Using LDA in Elk 10.4.9, we calculated the effective hole mass, band gap and effective electron mass of 7 crystals of four elements, and the results are collected in the table below. The structures used here come from an earlier relaxation with PBEsol, a different method from the one used for the values. The mean atomic mass is given by the formula of each crystal, not by the calculations.

| crystal | hole mass (mₑ) | band gap (eV) | electron mass (mₑ) | mean atomic mass (u) |
|---|---|---|---|---|
| Cd3PbSeS3 (P3m1) | 0.4 | 0.9 | 0.247 | 89.9 |
| YSc2GaN4 (C2/m) | 0.4 | 0.5 | 0.303 | 38.1 |
| Na6BrClO2 (Fm-3m) | 1.4 | 1.9 | 0.310 | 28.5 |
| ZnCd5Se4S2 (P3m1) | 0.2 | 0.4 | 0.060 | 84.0 |
| Ca4SbPO (I4mm) | 0.3 | 1.0 | 0.230 | 47.0 |
| CsKHCl (P4mm) | 1.0 | 2.6 | 0.792 | 52.1 |
| NaHfCuN2 (P-4m2) | 1.4 | 0.4 | 0.293 | 58.6 |

CsKHCl has the largest effective electron mass in the table, 0.792 mₑ, and ZnCd5Se4S2 the smallest effective electron mass, 0.060 mₑ. The effective electron mass and the effective hole mass move together for most of these crystals, a larger effective electron mass generally coming with a larger effective hole mass. The trend is not without exceptions. The effective electron mass of CsKHCl is larger than that of NaHfCuN2, 0.792 mₑ compared with 0.293 mₑ, but the effective hole mass of CsKHCl is smaller: 1.0 mₑ against 1.4 mₑ.